# Crystals that contain cadmium, calculated band gap, volume per atom and density

For 9 crystals that contain cadmium, the band gap, volume per atom and density given below were calculated with LDA+U, using VASP 6.6.1. Unlike the other columns, the mean atomic mass is obtained directly from the formula and not from the calculations.

```
crystal             structure  band gap (eV)  volume per atom (Å³)  mean atomic mass (u)  density (g/cm³)
CdS                  wurtzite           1.03                24.099                  72.2             4.98
RbCdF3       cubic perovskite           2.93                16.386                  51.0             5.17
CdMoSiO6                 P312           2.05                10.920                  36.9             5.62
CdCuAgSnSe4               I-4           0.00                24.789                  89.8             6.02
CdMoSnO6                 P312           1.99                12.350                  47.0             6.32
CdO                  wurtzite           0.00                15.704                  64.2             6.79
HgCdSe2                    Cm           0.00                27.789                 117.7             7.04
HfCdMoO6                 P312           2.33                12.270                  53.6             7.26
CdO                 rock salt           0.00                12.618                  64.2             8.45
```

A higher mean atomic mass tends to accompany a larger volume per atom, though not in every case. CdO (rock salt) departs from this tendency: its mean atomic mass is higher than that of RbCdF3 (64.2 u against 51.0 u), yet its volume per atom is smaller (12.618 Å³ against 16.386 Å³). Among the crystals, the 5 that contain oxygen average 12.772 Å³ in volume per atom, against 23.266 Å³ for the remainder. Of the crystals listed, HgCdSe2 has the largest volume per atom (27.789 Å³) and CdMoSiO6 the smallest (10.920 Å³).